This table records the minimum direct gap, mean nearest-neighbour distance, effective hole mass and effective electron mass obtained for 11 crystals of space group C2/m. All values were calculated with r2SCAN+D3(BJ) in the unnamed plane-wave code.

| crystal | minimum direct gap (eV) | mean nearest-neighbour distance (Å) | hole mass (mₑ) | electron mass (mₑ) |
|---|---|---|---|---|
| KHf2BiO6 | 3.679 | 2.082 | 0.72 | 1.426 |
| TiGeTe6 | 0.505 | 2.784 | 0.40 | 0.244 |
| Al2Se5 | 1.773 | 2.411 | 0.81 | 0.293 |
| AlCl3 | 5.923 | 2.321 | 1.54 | 0.990 |
| InSbS | 1.600 | 2.625 | 0.60 | 0.199 |
| Pt2Sn3S10 | 1.796 | 2.466 | 1.41 | 0.707 |
| Si3GeO8 | 4.999 | 1.770 | 1.26 | 0.474 |
| MgSb2O6 | 2.158 | 1.928 | 3.73 | 0.318 |
| BiBr | 0.984 | 2.940 | 0.46 | 0.223 |
| MgP2O6 | 6.232 | 1.576 | 2.03 | 0.469 |
| KZr2BiO6 | 3.601 | 2.094 | 0.73 | 1.402 |

BiBr had the largest mean nearest-neighbour distance in the table (2.940 Å), and MgP2O6 had the smallest mean nearest-neighbour distance (1.576 Å). As a tendency, the mean nearest-neighbour distance was smaller for crystals with a larger minimum direct gap. Against this tendency, the mean nearest-neighbour distance of AlCl3 (2.321 Å) was larger than that of MgSb2O6 (1.928 Å), even though its minimum direct gap was larger (5.923 eV against 2.158 eV).